### Computed minimum direct gap and effective hole mass of sheets that contain sulfur

We compute the minimum direct gap and effective hole mass of 10 sheets that contain sulfur with r2SCAN, using VASP, and collect the results in the table. A relaxation with r2SCAN+D3(BJ) precedes these calculations and fixes the structures.

| crystal | form | minimum direct gap (eV) | hole mass (mₑ) |
|---|---|---|---|
| ZrHf2Se2S4 | 2 layers | 1.250 | 0.243 |
| ZrHfSe2S2 | single layer | 1.090 | 0.226 |
| Sn3Se4S2 | single layer | 1.243 | 0.405 |
| ZrSeS | 3 layers | 1.476 | 0.243 |
| Ga2SeS | 2 layers | 2.274 | 3.497 |
| Sn2SeS3 | single layer | 1.525 | 0.472 |
| ZrS2 | 5 layers | 1.901 | 2.751 |
| Bi2Te2S | single layer | 1.514 | 0.348 |
| BiSbS3 | 2 layers | 1.279 | 2.245 |
| Hf3SeS5 | 3 layers | 1.890 | 0.273 |

Where the minimum direct gap is larger, the effective hole mass is usually larger too. An exception is Hf3SeS5, whose minimum direct gap of 1.890 eV is larger than that of BiSbS3 (1.279 eV), while its effective hole mass, 0.273 mₑ, is smaller than that of BiSbS3, 2.245 mₑ.